### Point defects in crystals that contain sulfur compared by maximum gap near the Fermi level and substitution energy

The following table brings together 13 point defects in crystals that contain sulfur, with maximum gap near the Fermi level and substitution energy for each, as calculated with r2SCAN in the program VASP 6.6.1.

| crystal | crystal structure | defect | max. gap near the Fermi level (eV) | substitution energy (eV) |
|---|---|---|---|---|
| HgS | P3_221 | As-doped, cell of 24 atoms | 0.70 | 1.32 |
| BaSn3S4 | Pm | In-doped, cell of 32 atoms | 0.77 | 0.30 |
| Zn2Cd2HgS5 | R3m | Ag-doped, cell of 40 atoms | 1.09 | 2.36 |
| Be3Te2S | Cc | B-doped, cell of 36 atoms | 2.20 | 3.62 |
| TiSn3Se4S4 | Cm | P-doped, cell of 24 atoms | 0.23 | 2.16 |
| CaLa2S4 | I-42d | Na-doped, cell of 28 atoms | 2.60 | 3.43 |
| CoAsS | P2_13 | Se-doped, cell of 24 atoms | 0.97 | 0.63 |
| Mg4TeS3 | Pm | Br-doped, cell of 32 atoms | 1.50 | 0.67 |
| AlAgS2 | I-42d | Ti-doped, cell of 32 atoms | 1.25 | 0.12 |
| CdHgS2 | P-4m2 | Au-doped, cell of 32 atoms | 0.26 | 2.54 |
| Pb3Se2S | I4/mmm | As-doped, cell of 30 atoms | 0.51 | 1.81 |
| Ag2S3 | Fdd2 | Cu-doped, cell of 30 atoms | 1.37 | -0.21 |
| Zr3Hf2S10 | – | P-doped, sheet, cell of 30 atoms | 1.23 | 3.13 |

Knowing the substitution energy of a crystal here says little about its maximum gap near the Fermi level, as the two do not follow each other in any clear way. At one end of the range stands Na-doped CaLa2S4, whose maximum gap near the Fermi level of 2.60 eV is the largest here. At the other end is P-doped TiSn3Se4S4, with 0.23 eV.

Each defect is neutral, and its energy is given for atoms traded with the pure elements.